The volume per atom and formation energy of crystals that contain indium

We calculated the volume per atom and formation energy of 7 crystals that contain indium with PBEsol, using GPAW, and collect the results here.

| crystal | volume per atom (Å³) | formation energy (eV/atom) |
|---|---|---|
| ScAlInN3 (P4mm) | 10.85 | -0.9178 |
| In4As3P (P-43m) | 27.34 | -0.2040 |
| InPd2Sn (P4/mmm) | 17.54 | -0.4753 |
| InAg2Sn (P4/mmm) | 20.27 | 0.0285 |
| InBSF4 (F-43m) | 12.40 | -1.8641 |
| In2Ni6BiSb (Pmm2) | 15.54 | -0.0687 |
| ScNbInC (P-6m2) | 16.32 | -0.6245 |

The volume per atom is largest for In4As3P, with 27.34 Å³, and smallest for ScAlInN3, with 10.85 Å³. On the whole, a larger volume per atom goes with a higher formation energy, but not in every case. One exception is InPd2Sn, with a volume per atom of 17.54 Å³ and a formation energy of -0.4753 eV/atom, compared with In2Ni6BiSb, with a volume per atom of 15.54 Å³ and a formation energy of -0.0687 eV/atom. Its volume per atom is larger, but its formation energy is lower. One caution: calculations of this type do not show which of these crystals can be made, and some of them exist only on paper.